The Grüneisen parameter, Debye temperature, mean nearest-neighbour distance and bulk modulus of crystals of space group Cm

The table below gives the Grüneisen parameter, Debye temperature, mean nearest-neighbour distance and bulk modulus of 6 crystals of space group Cm, calculated with PET-OMAD-S in UPET 0.3.1.

```
crystal,Grüneisen parameter at 300 K,elastic Debye temperature (K),mean nearest-neighbour distance (Å),bulk modulus (GPa)
NbAsP,1.181,454.4,2.52,134.5
Mg6BiSb3,1.948,222.8,2.88,43.0
ZnCd3Se4,0.448,192.8,2.54,53.0
Tl2Bi2TeSe3,1.722,156.5,3.01,35.5
InAlN2,0.711,522.5,1.96,160.5
Cd2TeSe,0.440,164.7,2.69,45.0
```

Here the ranking by bulk modulus is the ranking by mean nearest-neighbour distance turned upside down, for every crystal in the table. A similar mean nearest-neighbour distance does not mean a similar bulk modulus. For NbAsP the values are 2.52 Å and 134.5 GPa, for ZnCd3Se4 they are 2.54 Å and 53.0 GPa.